The table below holds bulk modulus and Debye temperature for 15 crystals that contain aluminium. All values were calculated with PET-OMAD-S+D3(BJ) using UPET.

```
crystal,bulk modulus (GPa),elastic Debye temperature (K)
Al6SbAsP4 (Cm),79,420
YScAl2N4 (P-42m),163,484
YSc2AlN4 (Cm),193,773
Y2Sc2AlN5 (R3m),196,741
AlGaInN3 (Cm),174,541
Sc4AlInN6 (C2/m),209,780
Al3AsPN (P3m1),98,439
AlGaInAs3 (Cm),66,284
AlGaInP3 (Cm),80,366
AlGa5N6 (Cm),193,630
AlInBN3 (Cm),214,645
Al2Ga4PN5 (C2),165,594
ScAl2GaN4 (R-3m),237,917
Sc3AlN4 (Pm-3m),221,955
AlGa2Sb3 (I-4m2),54,248
```

ScAl2GaN4 has the highest bulk modulus in the table, 237 GPa. AlGa2Sb3 has the lowest, 54 GPa. Crystals with a higher Debye temperature mostly have a higher bulk modulus as well. YSc2AlN4 vs AlInBN3: the Debye temperature of YSc2AlN4 is higher (773 K vs 645 K), its bulk modulus lower (193 GPa vs 214 GPa). Contrary to the trend. Mean bulk modulus: 188 GPa for the 11 crystals that contain nitrogen, 70 GPa for the others.